Calculations with PBE in VASP give the volume per atom and maximum atomic spin moment of the 19 crystals of four elements shown in the table.

```
crystal	structure	volume per atom (Å³)	max. spin moment of an atom (μB)
LuAl2FeO6	R32	9.80	3.95
TaFePb2S6	Fm-3m	21.84	3.21
V6Mn6Be9Cu8	Fm-3m	11.52	2.77
Hf2CrMoN4	P4mm	10.76	2.71
Fe2CuAuBi2	P-4m2	18.74	2.54
CoNi2SO6	R3	9.67	2.48
YMg3ZnFe	Cmmm	20.50	2.06
LuGaFe6Ge5	P-6m2	13.82	1.67
NaTiNb2O6	P4/mmm	12.56	1.67
Fe2Rh8As3P2	R-3m	14.80	1.63
Al2AgPtRu2	P4mm	14.80	1.42
Rb4MoSe2S2	Cmm2	36.45	1.42
Al2CuPtRu2	P4mm	13.79	1.20
Ca3VBiO7	I4mm	14.40	0.93
Ta3Fe2NiC	Fd-3m	12.99	0.90
TiTaNb2O8	Pm	11.74	0.22
VCo2MoSi2	Fmm2	14.00	0.09
V3Co3W6C2	Imm2	12.68	0.00
Ta3Al2CoC	Fd-3m	13.96	0.00
```

No consistent connection between volume per atom and maximum atomic spin moment appears in the table. The volume per atom of LuGaFe6Ge5 (13.82 Å³) is close to that of Ta3Al2CoC (13.96 Å³), while the maximum atomic spin moment is 1.67 μB and 0.00 μB respectively. The mean maximum atomic spin moment is 0.30 μB for the 3 crystals that contain carbon and 1.87 μB for the remainder.